This file holds minimum optical phonon frequency and mean nearest-neighbour distance for 9 crystals that contain silicon. The values come from SevenNet-l3i5 calculations run in SevenNet.

| crystal | structure | min. optical phonon at Γ (cm⁻¹) | mean nearest-neighbour distance (Å) |
|---|---|---|---|
| KSiB12 | P4/mmm | -274 | 1.87 |
| HfSiSnO6 | P2 | -75 | 1.77 |
| Ga6Si2B | P-62m | -51 | 2.58 |
| Pd2SiGe | Pmma | -38 | 2.51 |
| Co3PdSi8 | Cmmm | 33 | 2.31 |
| Sr6SiGeO2 | P4/mmm | 41 | 2.75 |
| ZrMo3Si8 | C222 | 97 | 2.55 |
| HfTiSi3Ge | C2 | 111 | 2.63 |
| HfSiO4 | I4_1/amd | 138 | 1.72 |

In this table, the mean nearest-neighbour distance says little about the minimum optical phonon frequency. The minimum optical phonon frequency is highest for HfSiO4 and lowest for KSiB12. The values are 138 cm⁻¹ and -274 cm⁻¹. In the phonon table, imaginary frequencies have a minus sign. Any structure with such a frequency is not stable in this form.